We calculated minimum direct gap and ionisation energy for 6 films with (001) faces with RPBE. VASP 6.6.1 was used for all runs. The results are listed below. Before these calculations, all structures had been relaxed with PBE.

\begin{tabular}{lrrrr}
\hline
crystal & crystal structure & film & minimum direct gap (eV) & ionisation energy (eV) \\
\hline
PbTe(001) & rock salt & 16.4 Å & 1.0 & 4.5 \\
SnF2(001) & P4\_12\_12 & 19.3 Å & 3.9 & 5.8 \\
BiAsO4(001) & I4\_1/a & 5.9 Å & 2.8 & 7.2 \\
SiGeO4(001) & P2/c & 7.0 Å & 2.8 & 7.1 \\
Ge(001) & diamond & 4.3 Å, H-capped & 2.1 & 5.4 \\
AgCl(001) & rock salt & 11.2 Å & 2.4 & 5.5 \\
\hline
\end{tabular}

A higher ionisation energy tends to go with a larger minimum direct gap. This is a tendency, not a strict rule. An exception: BiAsO4(001) has a higher ionisation energy than SnF2(001) (7.2 eV against 5.8 eV), yet its minimum direct gap of 2.8 eV is smaller than the 3.9 eV of SnF2(001).